**Calculated density and minimum optical phonon frequency, crystals that contain nitrogen**

18 crystals that contain nitrogen, each with its density and minimum optical phonon frequency. The numbers come from my PET-OMat-S calculations in UPET.

| crystal | structure | density (g/cm³) | min. optical phonon at Γ (cm⁻¹) |
|---|---|---|---|
| Ta3GeN | Cmcm | 14.400 | 78.62 |
| Hf2VMoN4 | P4mm | 10.782 | -107.27 |
| Ta2CrMoN4 | P3m1 | 9.659 | 42.70 |
| TaAlN | P4/nmm | 9.162 | 72.75 |
| Hf2Ti3C2N3 | R3m | 8.728 | 103.16 |
| Co4N | Pm-3m | 8.062 | 106.54 |
| ZrVMoN3 | Imm2 | 7.233 | -298.02 |
| VGeN2 | R-3m | 6.106 | -88.66 |
| In2PN | P3m1 | 5.421 | 56.02 |
| ScAl2In3N6 | P31m | 5.267 | 133.18 |
| Al2Ga2SbN3 | Pm | 5.000 | 81.41 |
| Ti2N | rutile | 4.882 | 231.36 |
| InB2PN2 | P3m1 | 4.808 | -48.64 |
| Sc4Al3InN8 | C2/m | 4.778 | 100.74 |
| AlGa2P2N | P3m1 | 3.806 | 73.26 |
| Ca6SiBiN2 | Fm-3m | 3.658 | 62.78 |
| Mg4MnN4 | P-43m | 3.069 | 143.44 |
| Na6AsN | P-6m2 | 2.187 | -96.00 |

The density and the minimum optical phonon frequency show no clear connection here. The density hardly differs between Ti2N (4.882 g/cm³) and InB2PN2 (4.808 g/cm³). The minimum optical phonon frequency does: 231.36 cm⁻¹ against -48.64 cm⁻¹. I split the table: 3 crystals contain tantalum, with a mean density of 11.074 g/cm³. The rest have a mean of 5.586 g/cm³.

Reading the table: a minus sign marks an imaginary frequency. I treat that as a sign that this form of the structure is unstable.